Calculations with PBEsol in the unnamed plane-wave code gave the elastic constant C12 and elastic constant C44 shown here for 9 crystals that contain silver.

```
crystal	structure	C12 (GPa)	C44 (GPa)
Sc3AgAs2Se2	P-4m2	53	7.7
GaAgO2	R-3m	90	16.5
CuAg5Sn6	P-3m1	79	37.8
InCu2Ag	F-43m	124	47.1
SrAl2Ag	P4/mmm	42	47.2
ScAg	CsCl type	81	48.9
Ag3Au	Fm-3m	132	71.2
AgPd2Sn	Heusler	154	71.9
AgRu3	Cu3Au type	202	144.4
```

Crystals with a higher elastic constant C44 tend to have a higher elastic constant C12. An exception is SrAl2Ag: its elastic constant C44 is higher than that of GaAgO2 (47.2 GPa against 16.5 GPa), but its elastic constant C12 is lower (42 GPa against 90 GPa). SrAl2Ag has the lowest elastic constant C12 in the table, at 42 GPa. The highest elastic constant C12, 202 GPa, is found for AgRu3.